We calculated the band gap and net spin moment per atom of 11 crystals that contain tantalum with PBE+U. The runs were done in GPAW 26.7.0. The table shows the results. Before these calculations, the structures were relaxed with PBEsol. The column for mean atomic mass follows directly from each formula.

```
crystal                 band gap (eV)  net moment per atom (μB)  mean atomic mass (u)
TaCrO4 (I4_1md)                 3.045                     0.500                 49.49
TaFePb2O6 (P4/mmm)              0.466                     0.500                 74.72
Ba2TaFeO6 (P4/mmm)              0.000                     0.498                 60.74
TaNbV2O8 (Imm2)                 1.728                     0.333                 41.98
TaVO4 (P-42_1m)                 2.084                     0.333                 49.31
Ta2FeRuPb4O12 (I4/mmm)          0.000                     0.300                 76.98
TaGaCu4O8 (I-4m2)               1.693                     0.286                 45.20
Ti2TaVSe8 (Cmm2)                0.000                     0.169                 79.95
Ti2TaVO8 (Cmm2)                 0.774                     0.167                 37.97
Ti2TaVS8 (Cmm2)                 0.000                     0.160                 48.68
TaFeO4 (I-4m2)                  2.221                     0.000                 50.13
```

- Consider Ti2TaVO8 0.167 μB, Ti2TaVS8 0.160 μB, Ti2TaVSe8 0.169 μB. One element goes down a group from each crystal to the next. The net spin moment per atom does not change in one direction.
- The net spin moment per atom varies without a clear pattern as the mean atomic mass changes.
- The 3 crystals that contain titanium have a mean net spin moment per atom of 0.165 μB. The others have a mean of 0.344 μB.
- TaCrO4 and Ti2TaVS8 have nearly the same mean atomic mass, 49.49 u and 48.68 u. Their net spin moment per atom differs clearly: 0.500 μB against 0.160 μB.